The table below holds the band gap, ionisation energy and electron affinity of 6 films that contain zinc. All values were calculated with PBEsol+U in VASP. All structures used here had previously been relaxed with PBEsol.

```
crystal,crystal structure,film,band gap (eV),ionisation energy (eV),electron affinity (eV)
ZnS(110),zinc blende,9.5 Å,2.782,6.324,3.54
Zn3SeS2(100),Imm2,9.6 Å,2.530,6.162,3.63
Zn2TeSe(11-20),P3m1,6.2 Å,2.251,5.725,3.47
MgZnO2(11-20),R-3m,9.0 Å,1.362,4.980,3.62
ZnCdSnO4(010),–,"10 Å, Zn at the surface",1.105,6.785,5.68
Zn3TeS2(10-10),–,"10 Å, Te at the surface",1.018,4.481,3.46
```

A higher ionisation energy mostly goes with a larger electron affinity. A counterexample is ZnS(110), whose ionisation energy of 6.324 eV is higher than the 6.162 eV of Zn3SeS2(100), while its electron affinity, 3.54 eV, is smaller than the 3.63 eV found for Zn3SeS2(100).